# Computed minimum direct gap, ionisation energy and electron affinity of films with (10-10) faces

Below are the minimum direct gap, ionisation energy and electron affinity of 11 films with (10-10) faces. Every value was computed with PBEsol using Quantum ESPRESSO.

```
crystal	crystal structure	film	minimum direct gap (eV)	ionisation energy (eV)	electron affinity (eV)
SrCa2F6(10-10)	P-3m1	6.8 Å	6.132	7.59	1.5
YF3(10-10)	P-3m1	13.6 Å	7.355	8.96	1.7
CaMgO2(10-10)	R-3m	5.5 Å	2.306	4.51	2.3
SiO2(10-10)	R32	4.6 Å	3.681	7.16	3.5
AlGa2N3(10-10)	–	8 Å, Al at the surface	1.903	5.49	3.7
SiGe(10-10)	wurtzite	16.9 Å, H-capped	0.533	4.24	3.7
ZnS(10-10)	P6_3mc	7.6 Å	0.993	5.12	4.1
InP(10-10)	wurtzite	14.4 Å	0.907	5.15	4.2
LiNbS2(10-10)	P6_3/mmc	5.8 Å	0.273	4.67	4.5
BP(10-10)	wurtzite	5.5 Å	1.613	5.44	4.6
ZnO(10-10)	wurtzite	11.2 Å	0.888	5.87	5.0
```

- Of all the entries, YF3(10-10) comes out with the highest ionisation energy (8.96 eV) and SiGe(10-10) with the lowest ionisation energy (4.24 eV).
- The ionisation energy and the minimum direct gap go roughly together in this table, in that a higher ionisation energy usually comes with a larger minimum direct gap.
- Comparing ZnO(10-10) and CaMgO2(10-10) shows an exception. The ionisation energy is higher for ZnO(10-10) (5.87 eV) than for CaMgO2(10-10) (4.51 eV). The minimum direct gap, however, is smaller for ZnO(10-10) (0.888 eV) than for CaMgO2(10-10) (2.306 eV).